The table lists the longitudinal speed of sound, formation energy, shear modulus and transverse speed of sound of 8 crystals that contain yttrium, calculated with PET-OMat-S in UPET 0.3.1.

\begin{tabular}{lrrrrr}
\hline
crystal & structure & longitudinal speed of sound (km/s) & formation energy (eV/atom) & shear modulus (GPa) & transverse speed of sound (km/s) \\
\hline
YRe2GeC & Cmcm & 4.97 & -0.302 & 63.4 & 2.4 \\
YHg & CsCl type & 3.24 & -0.525 & 26.2 & 1.7 \\
YInN2 & Pm & 6.13 & -0.773 & 82.4 & 3.4 \\
YPd3 & Cu3Au type & 4.37 & -0.868 & 48.0 & 2.2 \\
YPtSn & half-Heusler & 3.38 & -1.023 & 15.0 & 1.3 \\
Y2Sc3In3N8 & Pmm2 & 6.99 & -1.042 & 102.1 & 4.1 \\
Y2ScInN4 & C2/m & 6.95 & -1.285 & 98.2 & 4.0 \\
Y3Sc4GaN8 & Pm & 7.43 & -1.593 & 92.1 & 4.2 \\
\hline
\end{tabular}

Where the longitudinal speed of sound is higher, the formation energy is mostly lower. YRe2GeC and YPtSn go against this tendency. The longitudinal speed of sound of YRe2GeC is higher (4.97 km/s against 3.38 km/s), yet its formation energy is higher: -0.302 eV/atom against -1.023 eV/atom. Splitting the table gives a mean formation energy of -1.307 eV/atom for the 3 crystals that contain scandium and -0.698 eV/atom for all others.